**Change in volume per atom, density of states near the Fermi level and distance to the site's neighbours of zirconium-doped crystals**

Here we compare 10 zirconium-doped crystals. For each, the table gives the change in volume per atom, density of states near the Fermi level and distance to the site's neighbours. These were calculated with r2SCAN, using the unnamed code.

```
crystal  crystal structure                      defect  change in volume (%)  DOS within 0.4 eV of the Fermi level (states/eV per atom)  mean distance to neighbours (Å)
AuSn             NiAs type  Zr-doped, cell of 32 atoms                 -0.21                                                        0.4                            2.836
Hf5Ge3            P6_3/mcm  Zr-doped, cell of 32 atoms                  0.24                                                        0.5                            3.221
HfSi                  Pnma  Zr-doped, cell of 32 atoms                  0.27                                                        0.3                            2.757
HfZn2          cubic Laves  Zr-doped, cell of 24 atoms                  0.31                                                        0.9                            3.061
Au                     fcc  Zr-doped, cell of 27 atoms                  0.91                                                        0.4                            2.906
NbCr2          cubic Laves  Zr-doped, cell of 24 atoms                  1.03                                                        1.0                            2.923
Pd                     fcc  Zr-doped, cell of 27 atoms                  1.16                                                        1.4                            2.765
YTaC2                 R-3m  Zr-doped, cell of 28 atoms                  1.41                                                        0.2                            2.329
Ru                     hcp  Zr-doped, cell of 36 atoms                  1.44                                                        0.8                            2.742
Ti5Se4                I4/m  Zr-doped, cell of 27 atoms                  1.71                                                        0.7                            2.748
```

The largest change in volume per atom in the table is that of Zr-doped Ti5Se4. The smallest is that of Zr-doped AuSn. A larger change in volume per atom usually means a smaller distance to the site's neighbours in this table. The link is a tendency, not an exact one. Compare Zr-doped HfZn2 with Zr-doped AuSn. The change in volume per atom of Zr-doped HfZn2 is larger, 0.31 % against -0.21 %. But the distance to the site's neighbours of Zr-doped HfZn2 is larger, 3.061 Å against 2.836 Å. Zr-doped NbCr2 and Zr-doped HfSi give another counterexample. Here Zr-doped NbCr2 has a larger change in volume per atom than Zr-doped HfSi, at 1.03 % versus 0.27 %. But the distance to the site's neighbours of Zr-doped NbCr2 is larger, at 2.923 Å versus 2.757 Å. The mean change in volume per atom is 0.27 % for the 3 crystals that contain hafnium. It is 1.06 % for the others.